Substitution energy, maximum atomic spin moment and density of states near the Fermi level of point defects in crystals that contain ruthenium

The substitution energy, maximum atomic spin moment and density of states near the Fermi level of 9 point defects in crystals that contain ruthenium fill the table below. None of these numbers is measured. VASP computes them all with PBEsol.

| crystal | crystal structure | defect | substitution energy (eV) | max. spin moment of an atom (μB) | DOS within 0.4 eV of the Fermi level (states/eV per atom) |
|---|---|---|---|---|---|
| LaAl2Ru2B | P4/mmm | Mn-doped, cell of 24 atoms | 0.95 | 0.002 | 0.49 |
| Al4CoNiRu2 | R-3m | Mn-doped, cell of 32 atoms | 1.32 | 0.105 | 0.35 |
| Co3RuSi4 | R3 | Ge-doped, cell of 32 atoms | 0.87 | 0.272 | 0.52 |
| Co3Ru | P6_3/mmc | Ir-doped, cell of 24 atoms | -0.30 | 1.024 | 1.42 |
| SrRuO3 | Imma | K-doped, cell of 30 atoms | 2.97 | 1.200 | 0.56 |
| Ru | fcc | Fe-doped, cell of 27 atoms | 0.25 | 1.833 | 1.03 |
| NiRuSi | Pm | Mn-doped, cell of 24 atoms | 0.50 | 2.670 | 0.71 |
| VFeRu2 | Heusler | Ta-doped, cell of 32 atoms | -0.11 | 2.940 | 0.94 |
| MnRu2Sb | Heusler | Cr-doped, cell of 32 atoms | 0.33 | 3.480 | 0.54 |

The substitution energy ranges from -0.30 eV for Ir-doped Co3Ru up to 2.97 eV for K-doped SrRuO3. Crystals with a higher density of states near the Fermi level mostly have a lower substitution energy. The trend does not hold for K-doped SrRuO3 and Mn-doped LaAl2Ru2B. The density of states near the Fermi level of K-doped SrRuO3 (0.56 states/eV per atom) exceeds that of Mn-doped LaAl2Ru2B (0.49 states/eV per atom), while the substitution energy of K-doped SrRuO3 (2.97 eV) is higher than the 0.95 eV of Mn-doped LaAl2Ru2B. The defect energies apply to neutral defects and count atoms as exchanged with the pure elements.